For 7 films that contain silver, surface energy and density of states near the Fermi level were calculated with PBEsol using VASP. The results are listed below.

```
crystal	crystal structure	film	surface energy (J/m²)	DOS within 0.2 eV of the Fermi level (states/eV per atom)
In4CuAg(100)	I422	6.8 Å	0.6	0.397
KAgMo2C2(11-20)	P-6m2	9.3 Å	1.0	0.663
MgAl2AgAu2(10-10)	P-3m1	11.6 Å	1.3	0.300
CoAgSn2(100)	Pmn2_1	3.9 Å	0.8	0.764
MgAg2(001)	Cmcm	4.8 Å	0.9	0.416
Ag2F(10-10)	CdI2 type	5.1 Å	0.6	0.204
AlAg(11-20)	R-3m	5.8 Å	1.0	0.320
```

CoAgSn2(100) has the highest density of states near the Fermi level, 0.764 states/eV per atom, and Ag2F(10-10) the lowest, 0.204 states/eV per atom. Surface energy does not follow density of states near the Fermi level in any clear way across this table.